**Films that contain platinum and their calculated surface energy, work function, mean nearest-neighbour distance and density of states near the Fermi level**

The table below lists 14 films that contain platinum with their surface energy, work function, mean nearest-neighbour distance and density of states near the Fermi level. All of these values come from r2SCAN calculations run in the unnamed plane-wave code.

```
crystal	crystal structure	film	surface energy (J/m²)	work function (eV)	mean nearest-neighbour distance (Å)	DOS within 0.2 eV of the Fermi level (states/eV per atom)
PdPt2(110)	I4/mmm	7.8 Å	1.9	5.463	2.7272	1.7
MgPd2Pt5(100)	I4/mmm	7.8 Å	2.0	5.048	2.7085	1.1
PtRu2(010)	Immm	7.6 Å	3.1	4.976	2.5996	1.4
NiPt3Si4(010)	P2_1/m	8.8 Å	1.7	4.973	2.3285	0.3
NiPtGe(100)	Pmmn	7.0 Å	1.3	4.853	2.3579	0.7
InPt3(311)	Cu3Au type	4.8 Å	1.7	4.849	2.6339	1.0
Al2Pt(311)	antifluorite	14.2 Å	1.8	4.415	2.5059	0.4
GdPt3(111)	Cu3Au type	7.1 Å	1.6	4.368	2.8687	0.8
ZrPtSi2(100)	Pmn2_1	8.1 Å	1.2	4.147	2.5290	0.3
ZrPtGe2(100)	Pmn2_1	8.1 Å	1.3	4.128	2.5818	0.5
Hf2CuPt(110)	P4/mmm	9.4 Å	1.7	4.087	2.7064	0.9
Ta8Pt(100)	I4/mmm	9.6 Å	3.3	3.878	2.7692	1.0
V8Pt(101)	I4/mmm	5.7 Å	2.9	3.833	2.4219	1.3
Sc4GaPt3(11-20)	R-3m	9.3 Å	1.2	3.661	2.7263	0.6
```

If you sort by density of states near the Fermi level, the surface energy tends to climb along with it. It is a tendency, not a strict rule. One pair that breaks the pattern is PdPt2(110) and Ta8Pt(100). The density of states near the Fermi level of PdPt2(110) is 1.7 states/eV per atom and that of Ta8Pt(100) is 1.0 states/eV per atom, yet the surface energy of PdPt2(110), 1.9 J/m², is lower than the 3.3 J/m² of Ta8Pt(100).